Calculated maximum atomic spin moments of crystals of three elements

The table below lists the maximum atomic spin moments of 12 crystals of three elements, calculated with AM05 in SIESTA 5.4.2. The relaxation of the structures was carried out with PBEsol, before the calculations reported here. Keep in mind that the mean atomic mass comes from the formula alone, not from the calculations.

```
crystal   structure  mean atomic mass (u)  max. spin moment of an atom (μB)
Fe7PdPt8       Cmmm                 128.6                               3.0
Fe7NiPt8       Cmmm                 125.6                               2.9
MnCoTe2        Pmma                  92.3                               2.8
FeNi2Pt        Pmm2                  92.1                               2.9
Mn2TeSe       P-6m2                  79.1                               4.0
FeCoNi2         R3m                  58.0                               2.4
MnCoNi2        Pmmm                  57.8                               2.6
GaMo4S8       F-43m                  54.6                               0.0
Mn2SiGe        P2_1                  52.6                               1.1
BaCoO3     P6_3/mmc                  48.9                               0.8
VCrO4        Pmn2_1                  27.8                               2.1
VAl3O6          R-3                  22.8                               1.8
```

The largest maximum atomic spin moment belongs to Mn2TeSe, at 4.0 μB. The smallest belongs to GaMo4S8, at 0.0 μB. As a rule, the mean atomic mass tends to be higher where the maximum atomic spin moment is larger. An example that does not fit is VCrO4, whose maximum atomic spin moment (2.1 μB) is larger than that of GaMo4S8 (0.0 μB), although its mean atomic mass (27.8 u) is lower than that of GaMo4S8 (54.6 u). The mean maximum atomic spin moment is 2.9 μB among the 3 crystals that contain platinum and 2.0 μB among all others.